The table below lists the defect formation energy, maximum shift of a host atom and gap between filled and empty levels of 8 point defects in crystals that contain aluminium, calculated with PBE in VASP.

| crystal | crystal structure | defect | defect formation energy (eV) | max. shift of a host atom (Å) | gap between filled and empty levels (eV) |
|---|---|---|---|---|---|
| AlInSbAs | R3m | As-on-Sb antisite, cell of 28 atoms | -0.380 | 0.15 | 0.00 |
| Al2GaN3 | Cm | Al-on-Ga antisite (site 1 of 2), cell of 36 atoms | -1.926 | 0.06 | 3.26 |
| AlInS3 | R3c | Al vacancy, cell of 29 atoms | 5.612 | 0.24 | 0.00 |
| AlInAsP | P3m1 | P interstitial, cell of 37 atoms | 2.466 | 1.39 | 0.00 |
| AlGaO3 | R32 | O vacancy (site 1 of 2), cell of 39 atoms | 5.999 | 0.14 | 2.27 |
| Al5GaN6 | P31m | Ga-on-N antisite (site 1 of 3), cell of 36 atoms | 9.782 | 0.57 | 0.16 |
| Al2AsP | P3m1 | As-on-P antisite, +1.2% biaxial strain in the (0001) plane, cell of 36 atoms | 0.224 | 0.07 | 1.68 |
| Al2InP3 | Pmm2 | Al vacancy (site 3 of 3), cell of 23 atoms | 4.746 | 0.64 | 0.00 |

Crystals with a larger gap between filled and empty levels tend to have a smaller maximum shift of a host atom, although the trend is not strict. This does not hold for the Ga-on-N antisite in Al5GaN6 and the As-on-Sb antisite in AlInSbAs. Although the gap between filled and empty levels of the Ga-on-N antisite in Al5GaN6 is larger (0.16 eV compared with 0.00 eV), its maximum shift of a host atom is larger (0.57 Å compared with 0.15 Å).